We calculated the band gap and volume per atom of 8 crystals that contain oxygen with PBE in VASP. The table collects the results. Unlike the other columns, the mean atomic mass follows directly from the formula.

\begin{tabular}{lrrrr}
\hline
crystal & structure & band gap (eV) & mean atomic mass (u) & volume per atom (Å³) \\
\hline
SiO2 & Imma & 5.4 & 20 & 19.04 \\
SrO & P6\_3/mmc & 2.6 & 52 & 20.79 \\
NaCaGaS3O12 & R3c & 2.4 & 23 & 14.42 \\
Be3Cd2O3 & P6/mmm & 0.4 & 37 & 18.24 \\
Zn3O & Cu3Au type & 0.0 & 53 & 13.47 \\
Bi2TeO3 & P4/mmm & 0.0 & 99 & 19.39 \\
InO3 & Cu3Au type & 0.0 & 41 & 10.52 \\
Mg2Te3O & P6/mmm & 0.0 & 75 & 28.48 \\
\hline
\end{tabular}

In general, the mean atomic mass is lower for crystals whose band gap is larger. Compared with Be3Cd2O3, SrO has the larger band gap (2.6 eV against 0.4 eV), yet its mean atomic mass is higher, at 52 u against 37 u.